Crystals that contain tantalum: calculated Poisson's ratio, elastic constant C44, shear modulus and formation energy

For 14 crystals that contain tantalum, the Poisson's ratio, elastic constant C44, shear modulus and formation energy listed here were calculated with PBEsol, using the unnamed plane-wave code.

| crystal | structure | Poisson's ratio | C44 (GPa) | shear modulus (GPa) | formation energy (eV/atom) |
|---|---|---|---|---|---|
| TaNbMoP3 | P-6 | 0.244 | 202.04 | 133.1 | −0.96 |
| TaV2CN2 | P3m1 | 0.231 | 197.96 | 217.2 | −0.93 |
| TaCo3 | Cu3Au type | 0.266 | 191.88 | 151.4 | −0.28 |
| YTaC2 | R-3m | 0.210 | 171.51 | 161.9 | −0.57 |
| TaMoSi | P-62m | 0.276 | 153.25 | 129.4 | −0.58 |
| TaAlCoCu | P4mm | 0.300 | 132.23 | 86.7 | −0.27 |
| Ta2IrW | Heusler | 0.318 | 126.52 | 115.8 | −0.30 |
| TiTaGe | P-62m | 0.292 | 110.59 | 87.9 | −0.54 |
| TaCuRhRu | P4mm | 0.328 | 107.60 | 98.9 | −0.28 |
| TaRuWC | P-6m2 | 0.307 | 102.35 | 134.9 | −0.22 |
| TaMo2 | P4/mmm | 0.317 | 90.56 | 107.9 | −0.15 |
| Ba2TaRuO6 | Fm-3m | 0.281 | 80.85 | 96.6 | −2.58 |
| TaNb2Ru3 | P4/mmm | 0.378 | 60.78 | 67.3 | −0.23 |
| TiTaGe | I4/mmm | 0.385 | 56.41 | 39.7 | −0.52 |

Crystals with a higher shear modulus mostly have a lower Poisson's ratio. An exception appears with Ta2IrW and TiTaGe (P-62m). Although Ta2IrW has the higher shear modulus (115.8 GPa against 87.9 GPa), its Poisson's ratio of 0.318 is higher than the 0.292 of TiTaGe (P-62m). A further exception is found for TaCuRhRu and TaAlCoCu. TaCuRhRu has the higher shear modulus (98.9 GPa against 86.7 GPa), yet its Poisson's ratio of 0.328 is higher than the 0.300 of TaAlCoCu. On average, the shear modulus is 171.3 GPa for the 3 crystals that contain carbon, against 101.3 GPa for the rest.